Table of change in volume per atom, substitution energy and distance to the site's neighbours for point defects in crystals that contain molybdenum

Calculations with PBEsol in VASP 6.6.1 yield the change in volume per atom, substitution energy and distance to the site's neighbours of the 19 point defects in crystals that contain molybdenum in the table.

| crystal | crystal structure | defect | change in volume (%) | substitution energy (eV) | mean distance to neighbours (Å) |
|---|---|---|---|---|---|
| Nb2MoN3 | P-6m2 | S-doped, cell of 24 atoms | 3.602 | 2.03 | 2.32 |
| TaCo4Mo | F-43m | Au-doped, cell of 24 atoms | 2.958 | 1.18 | 2.45 |
| TaMo3N4 | P-6m2 | Bi-doped, cell of 32 atoms | 2.742 | 7.64 | 2.40 |
| WMo2 | I4/mmm | Hf-doped, cell of 27 atoms | 0.876 | -0.57 | 2.77 |
| Hf2MoSiC4 | P3m1 | B-doped, cell of 32 atoms | 0.796 | 0.70 | 2.16 |
| TaMoCN | R3m | F-doped, cell of 28 atoms | 0.633 | -1.58 | 2.50 |
| NbMo2CN2 | P-6m2 | O-doped, cell of 24 atoms | 0.332 | -0.21 | 2.21 |
| TiAl4Ag2Mo | P4/mmm | W-doped, cell of 32 atoms | 0.214 | 0.76 | 2.67 |
| NbMoN2 | P-6m2 | W-doped, cell of 36 atoms | 0.082 | 0.26 | 2.16 |
| MoSiGe | I4mm | W-doped, cell of 27 atoms | 0.077 | 0.54 | 2.66 |
| TaWMoN3 | P3m1 | Nb-doped, cell of 24 atoms | -0.026 | -0.17 | 2.21 |
| NbCuWMo | F-43m | Fe-doped, cell of 32 atoms | -0.150 | -0.79 | 2.66 |
| TaAl5CuMo | P4/mmm | Ge-doped, cell of 32 atoms | -0.288 | -0.12 | 2.79 |
| NbMo3N4 | P-6m2 | W-doped, cell of 32 atoms | -0.403 | 1.39 | 2.15 |
| CsMo3S3 | P6_3/m | Ru-doped, cell of 28 atoms | -0.499 | 1.49 | 2.60 |
| MoN | P6_3mc | V-doped, cell of 32 atoms | -0.839 | -1.23 | 2.11 |
| MoO3 | ReO3 type | V-doped, cell of 32 atoms | -1.068 | 0.99 | 1.87 |
| TaMoN | P4/nmm | V-doped, cell of 24 atoms | -1.179 | 0.45 | 2.16 |
| ZrMo2 | cubic Laves | Mn-doped, cell of 24 atoms | -1.297 | 0.09 | 2.60 |

The values of substitution energy and change in volume per atom in the table appear unrelated. The substitution energy of Bi-doped TaMo3N4, 7.64 eV, is the highest in the table, and that of F-doped TaMoCN, -1.58 eV, is the lowest. Energies are for neutral defects whose atoms are exchanged with the pure elements.